### Calculated Poisson's ratio and longitudinal speed of sound of crystals that contain selenium

The table holds Poisson's ratio and longitudinal speed of sound for 15 crystals that contain selenium. The values come from PET-MAD-S 1.6 calculations run in UPET 0.3.1.

```
crystal         structure  Poisson's ratio  longitudinal speed of sound (km/s)
ZnHg3Se2S2             Pm             0.36                                3.25
LiAsSe2            P4/mmm             0.29                                4.51
Cd2Cu4Si2TeSe7         Cm             0.35                                3.88
CdPbSe2            Pmn2_1             0.26                                2.17
Zn4TeSeS2            Amm2             0.29                                4.56
Bi2Sb2Te3Se3           Cm             0.26                                2.57
Zn2TeSe              R-3m             0.29                                4.13
IrSnSe             P2_1/c             0.26                                4.39
CaY4CdSe8           F-43m             0.37                                3.96
Rb5CuSe3            P-62m             0.29                                2.51
MgZn3Se4            I-42m             0.30                                4.42
Zn5Te2Se3            Imm2             0.28                                4.07
Bi2SeSI2           Pmc2_1             0.29                                1.81
K4Se5S                 Cm             0.27                                3.02
Zn2Cd2TeSe2S         Pmm2             0.32                                3.89
```

Averaged over the 4 crystals that contain cadmium, the Poisson's ratio is 0.33. For the remaining crystals it is 0.29. No clear link between Poisson's ratio and longitudinal speed of sound appears here.